The table lists 8 crystals that contain copper. For each one it gives the density and Fermi velocity. All values were calculated with rev-vdW-DF2 in VASP.

```
crystal             density (g/cm³)  mean Fermi velocity (×10⁵ m/s)
TaCuRhRu (P4mm)              13.051                             3.9
TiCuAg2 (P3m1)                8.587                             4.4
AlCuAg2 (P3m1)                8.189                             8.8
CuTe (Pmmn)                   7.000                             7.1
CuSe (zinc blende)            5.783                             5.2
CuS (rock salt)               5.511                             7.5
InCuBrCl (Amm2)               5.384                             2.8
CuS (zinc blende)             4.556                             4.9
```

At the top for Fermi velocity stands AlCuAg2, with 8.8 ×10⁵ m/s. At the bottom stands InCuBrCl, with 2.8 ×10⁵ m/s. Knowing the Fermi velocity of a crystal in this table tells you little about its density.